### Crystals that contain yttrium, calculated volume per atom and density of states near the Fermi level

Calculated values (r2SCAN, the unnamed code) of the volume per atom and density of states near the Fermi level are listed for 12 crystals that contain yttrium.

| crystal | structure | volume per atom (Å³) | DOS within 0.2 eV of the Fermi level (states/eV per atom) |
|---|---|---|---|
| Y3GaO | Pm-3m | 20.603 | 0.6 |
| YZrN2 | R-3m | 13.148 | 0.2 |
| CaY6Au | P-6m2 | 30.314 | 1.7 |
| YGe3 | Cmcm | 20.677 | 0.3 |
| Y2BiO2 | I4/mmm | 20.190 | 0.1 |
| YRh2Ge2 | I4/mmm | 17.394 | 0.5 |
| YScSi | I4/mmm | 22.913 | 1.1 |
| YC2 | I4/mmm | 13.928 | 0.2 |
| Y3Mg3Ag2Au | Amm2 | 23.076 | 0.9 |
| YTiO3 | cubic perovskite | 11.496 | 0.4 |
| La2YO2 | I4/mmm | 29.464 | 1.0 |
| YZn | CsCl type | 22.672 | 0.9 |

CaY6Au has the highest density of states near the Fermi level in the table, 1.7 states/eV per atom, and Y2BiO2 the lowest, 0.1 states/eV per atom. In most cases, the crystal with the larger volume per atom also has the higher density of states near the Fermi level. Counterexample: Y2BiO2 and YTiO3. Volume per atom: 20.190 Å³ and 11.496 Å³. Density of states near the Fermi level: 0.1 states/eV per atom and 0.4 states/eV per atom. So Y2BiO2 has the larger volume per atom and yet the lower density of states near the Fermi level. The tendency fails for YGe3 and YRh2Ge2 too: with 20.677 Å³ against 17.394 Å³, YGe3 has the larger volume per atom, but with 0.3 states/eV per atom against 0.5 states/eV per atom, its density of states near the Fermi level is lower than that of YRh2Ge2.